Calculated volume per atom and density for crystals of space group Cmcm

For 10 crystals of space group Cmcm, the volume per atom and density were calculated with PBE in the unnamed code and are given in the table. The mean atomic mass column follows directly from the formula, not from the calculations.

| crystal | volume per atom (Å³) | density (g/cm³) | mean atomic mass (u) |
|---|---|---|---|
| CaC | 16.4 | 2.640 | 26.04 |
| BaMo | 32.4 | 5.973 | 116.64 |
| ZnCu | 13.2 | 8.093 | 64.46 |
| SnBi2O5 | 17.4 | 7.344 | 77.08 |
| ZnW | 16.1 | 12.813 | 124.61 |
| Zr3W | 20.8 | 9.117 | 114.38 |
| Al2H | 13.6 | 2.241 | 18.32 |
| MgNb2O4 | 10.6 | 6.108 | 39.16 |
| Mg2C | 14.9 | 2.247 | 20.21 |
| ScTa | 21.4 | 8.749 | 112.95 |

A tendency is seen for the density to be higher in crystals whose mean atomic mass is higher. This does not hold for BaMo and ZnCu. The mean atomic mass of BaMo is higher, 116.64 u against 64.46 u, while its density is lower, 5.973 g/cm³ against 8.093 g/cm³.

A volume per atom of 32.4 Å³ is found for BaMo, compared with 13.2 Å³ for ZnCu. This difference outweighs the higher mean atomic mass of BaMo, and so BaMo is the less dense of the two. The highest density in the table is found for ZnW (12.813 g/cm³), the lowest for Al2H (2.241 g/cm³).